The 8 crystals of space group P6_3mc that contain oxygen in the table come with their mean nearest-neighbour distance, maximum zone-centre phonon frequency without LO shift and minimum optical phonon frequency. These are SevenNet-l3i5 results from SevenNet.

\begin{tabular}{lrrr}
\hline
crystal & mean nearest-neighbour distance (Å) & max. phonon at Γ, no LO shift (cm⁻¹) & min. optical phonon at Γ (cm⁻¹) \\
\hline
SnSiO4 & 1.6699 & 1085.98 & -118.4 \\
SiPb6O8 & 2.0278 & 809.92 & -27.4 \\
ZnO & 2.0036 & 527.85 & 65.7 \\
MgCd4O5 & 2.1561 & 534.03 & 20.2 \\
SiGe6O8 & 1.8450 & 811.08 & -148.3 \\
VAlO4 & 1.7328 & 1022.27 & -34.5 \\
Mg2Ge3O8 & 1.9349 & 733.40 & 83.5 \\
Mg2Hf3O8 & 2.0626 & 653.36 & 58.3 \\
\hline
\end{tabular}

The maximum zone-centre phonon frequency without LO shift and the mean nearest-neighbour distance tend to move in opposite directions. Mg2Hf3O8 and ZnO go against this tendency. Mg2Hf3O8 has the higher maximum zone-centre phonon frequency without LO shift (653.36 cm⁻¹ against 527.85 cm⁻¹), but its mean nearest-neighbour distance is larger (2.0626 Å against 2.0036 Å). The largest mean nearest-neighbour distance in the table belongs to MgCd4O5, at 2.1561 Å. The smallest belongs to SnSiO4, at 1.6699 Å.

In this table, imaginary phonon frequencies are listed as negative numbers. Any such entry shows that the structure is unstable as given.